For each of 10 crystals that contain gallium, the table gives band gap and effective hole mass. The values come from calculations with PBEsol, carried out in FLEUR MaX-R8.1. The crystal structures were relaxed beforehand with r2SCAN.

| crystal | band gap (eV) | hole mass (mₑ) |
|---|---|---|
| Sc3Ga2InN6 (C2) | 1.54 | 0.496 |
| GaAg2BiO4 (P-3m1) | 0.46 | 1.662 |
| Al3GaSbAs3 (R3m) | 0.53 | 0.157 |
| LiGaC (half-Heusler) | 0.93 | 0.273 |
| Al3GaOs2 (C2) | 0.44 | 0.185 |
| HfGaAu (half-Heusler) | 0.56 | 0.741 |
| VGaO4 (Cmmm) | 0.41 | 1.738 |
| AlGa2As2P (P3m1) | 1.00 | 0.143 |
| AlGaTe5 (I-4) | 1.27 | 0.444 |
| Al2Ga2SbAs3 (Cmm2) | 0.38 | 0.119 |

Across the table, the effective hole mass ranges from 0.119 mₑ for Al2Ga2SbAs3 to 1.738 mₑ for VGaO4. No clear relation between effective hole mass and band gap is seen in this table. Splitting the table into the 5 crystals that contain aluminium and the rest gives a mean effective hole mass of 0.210 mₑ for the first group and 0.982 mₑ for the second.